The table lists 15 crystals of space group Cmm2 with their density and volume per atom. I calculated all values with rev-vdW-DF2 in VASP.

| crystal | density (g/cm³) | volume per atom (Å³) |
|---|---|---|
| Zr2V3W4Mo | 12.133 | 15.966 |
| Zn3CdO4 | 7.004 | 11.041 |
| CdSn5O6 | 6.396 | 17.349 |
| Ga7InN8 | 6.231 | 11.907 |
| CdSn5Se6 | 5.937 | 27.500 |
| CdSn5S6 | 4.986 | 24.934 |
| W2S3O3 | 4.567 | 23.264 |
| Al2Ga2Sb3P | 4.511 | 27.133 |
| B7SbN8 | 3.482 | 9.226 |
| InB7N8 | 3.213 | 9.771 |
| Mg5CdS6 | 2.898 | 20.356 |
| ScB7N8 | 2.687 | 8.986 |
| ScBN2 | 2.624 | 13.257 |
| B2PN | 2.169 | 12.749 |
| AlBP2 | 2.038 | 20.312 |

CdSn5Se6 has the largest volume per atom here (27.500 Å³), while ScB7N8 has the smallest (8.986 Å³). Sorting by volume per atom does not bring the density into any recognisable order. To get density in g/cm³, I take the mean atomic mass in u, divide it by the volume per atom in Å³, and multiply by 1.6605. Averaged over the 6 crystals that contain nitrogen, the volume per atom is 10.983 Å³, against 20.873 Å³ for the rest.